Numerical experiment: basal-plane lattice thermal conductivity at 300 K, elastic constant C44 and Poisson's ratio of crystals of space group R3m

PBEsol calculations in the unnamed code supplied the basal-plane lattice thermal conductivity at 300 K, elastic constant C44 and Poisson's ratio of the 10 crystals of space group R3m in the following table.

```json
[
  {"crystal": "Cd3Hg2Te5", "basal-plane lattice thermal conductivity at 300 K (W/(m K))": 2.33, "C44 (GPa)": 12, "Poisson's ratio": 0.348},
  {"crystal": "Mg2BeCd2Te5", "basal-plane lattice thermal conductivity at 300 K (W/(m K))": 3.70, "C44 (GPa)": 12, "Poisson's ratio": 0.347},
  {"crystal": "Ga7Sb2As2P3", "basal-plane lattice thermal conductivity at 300 K (W/(m K))": 17.41, "C44 (GPa)": 36, "Poisson's ratio": 0.247},
  {"crystal": "Ge11Pb3", "basal-plane lattice thermal conductivity at 300 K (W/(m K))": 6.75, "C44 (GPa)": 26, "Poisson's ratio": 0.274},
  {"crystal": "AlGa3InSb5", "basal-plane lattice thermal conductivity at 300 K (W/(m K))": 13.48, "C44 (GPa)": 24, "Poisson's ratio": 0.271},
  {"crystal": "Ga3In2As2P3", "basal-plane lattice thermal conductivity at 300 K (W/(m K))": 19.42, "C44 (GPa)": 34, "Poisson's ratio": 0.267},
  {"crystal": "Al3GaInSb5", "basal-plane lattice thermal conductivity at 300 K (W/(m K))": 15.18, "C44 (GPa)": 24, "Poisson's ratio": 0.271},
  {"crystal": "GaIn6As7", "basal-plane lattice thermal conductivity at 300 K (W/(m K))": 14.78, "C44 (GPa)": 24, "Poisson's ratio": 0.292},
  {"crystal": "Al2GaIn2As5", "basal-plane lattice thermal conductivity at 300 K (W/(m K))": 18.20, "C44 (GPa)": 30, "Poisson's ratio": 0.276},
  {"crystal": "CuGeAsSe", "basal-plane lattice thermal conductivity at 300 K (W/(m K))": 14.71, "C44 (GPa)": 28, "Poisson's ratio": 0.328}
]
```

Sorting the table by basal-plane lattice thermal conductivity at 300 K shows the Poisson's ratio decreasing for the most part. An exception is Al2GaIn2As5: its basal-plane lattice thermal conductivity at 300 K is higher than that of AlGa3InSb5 (18.20 W/(m K) against 13.48 W/(m K)), yet its Poisson's ratio is higher (0.276 against 0.271). The highest Poisson's ratio belongs to Cd3Hg2Te5 (0.348) and the lowest to Ga7Sb2As2P3 (0.247).